### Computed work function and mean nearest-neighbour distance of sheets that contain tantalum

Calculations with r2SCAN, run in GPAW, gave the work function and mean nearest-neighbour distance of 8 sheets that contain tantalum, which are listed in the table.

\begin{tabular}{lrr}
\hline
crystal & work function (eV) & mean nearest-neighbour distance (Å) \\
\hline
HfTaTeSeS2 & 4.88 & 2.5658 \\
TaO2 & 6.93 & 2.0714 \\
ZrHfTaS6 & 5.23 & 2.5028 \\
TaW2S6 & 5.96 & 2.4190 \\
HfTaTe2S2 & 4.68 & 2.6000 \\
TaSnSeS3 & 5.43 & 2.4893 \\
TaTeSe & 5.18 & 2.6628 \\
Ta2WS6 & 6.05 & 2.4320 \\
\hline
\end{tabular}

The mean nearest-neighbour distance ranged from 2.0714 Å for TaO2 to 2.6628 Å for TaTeSe, so these two crystals had the smallest and the largest mean nearest-neighbour distance in the set. Crystals with a larger mean nearest-neighbour distance mostly had a smaller work function. Against this tendency, TaTeSe had a larger mean nearest-neighbour distance than HfTaTeSeS2 (2.6628 Å against 2.5658 Å) but a work function that was larger (5.18 eV against 4.88 eV).